**Computed ionisation energy, electron affinity and minimum direct gap for films with (10-10) faces**

The table lists ionisation energy, electron affinity and minimum direct gap for 9 films with (10-10) faces. We compute all values with PBE+D3(BJ) in VASP 6.6.1. We take structures that were relaxed beforehand with PBE, not with the method of these calculations.

\begin{tabular}{lrrrrr}
\hline
crystal & crystal structure & film & ionisation energy (eV) & electron affinity (eV) & minimum direct gap (eV) \\
\hline
ZnO(10-10) & wurtzite & 8.5 Å & 5.8 & 4.8 & 1.03 \\
CdS(10-10) & wurtzite & 14.6 Å & 6.0 & 4.6 & 1.36 \\
GaN(10-10) & wurtzite & 11.2 Å & 5.7 & 4.2 & 1.48 \\
Si5SnC6(10-10) & P31m & 14.3 Å & 5.9 & 4.1 & 2.09 \\
MgZnO2(10-10) & R-3m & 3.5 Å & 5.4 & 4.1 & 1.38 \\
GaP(10-10) & wurtzite & 13.5 Å & 5.2 & 3.9 & 1.50 \\
AlAs(10-10) & wurtzite & 14.0 Å & 5.3 & 3.8 & 1.60 \\
AlN(10-10) & wurtzite & 10.8 Å & 5.6 & 3.0 & 2.70 \\
SiC(10-10) & wurtzite & 5.4 Å, H-capped & 5.1 & 1.6 & 3.48 \\
\hline
\end{tabular}

The table shows the minimum direct gap mostly running against the electron affinity: larger electron affinity, smaller minimum direct gap. Si5SnC6(10-10) and GaP(10-10) do not fit the tendency. With the larger electron affinity (4.1 eV against 3.9 eV), Si5SnC6(10-10) still has the larger minimum direct gap (2.09 eV against 1.50 eV). The minimum direct gap is largest for SiC(10-10) (3.48 eV) and smallest for ZnO(10-10) (1.03 eV).